I calculated the formation energy, volume per atom and density of 8 crystals of three elements with PBEsol, using VASP, and put the results in the table below. The mean atomic mass in the table is taken from the formula and is not a calculation result.

| crystal | formation energy (eV/atom) | volume per atom (Å³) | density (g/cm³) | mean atomic mass (u) |
|---|---|---|---|---|
| Pb2TeSe (Pmmm) | -0.4417 | 30.9 | 8.33 | 155 |
| CsCrCl3 (C2/m) | -1.4135 | 27.0 | 3.58 | 58 |
| BeSiAs2 (R3m) | -0.1381 | 18.8 | 4.13 | 47 |
| Mg3CdF8 (P2/m) | -3.1834 | 12.0 | 3.89 | 28 |
| SrICl (half-Heusler) | -2.1269 | 34.8 | 3.98 | 83 |
| Zr4Al3C6 (P6_3/mmc) | -0.6593 | 12.1 | 5.45 | 40 |
| YAl2N3 (C2/c) | -1.3151 | 10.6 | 4.84 | 31 |
| Sn4TeSe3 (Cmmm) | -0.3965 | 27.5 | 6.34 | 105 |

The density ranges from 3.58 g/cm³ for CsCrCl3 up to 8.33 g/cm³ for Pb2TeSe. The formation energy and the density follow each other fairly well: a higher formation energy mostly means a higher density, with some exceptions. One case that doesn't fit is BeSiAs2 compared with Pb2TeSe. The formation energy of BeSiAs2 is -0.1381 eV/atom and that of Pb2TeSe is -0.4417 eV/atom, but the density of BeSiAs2 (4.13 g/cm³) is lower than the 8.33 g/cm³ of Pb2TeSe.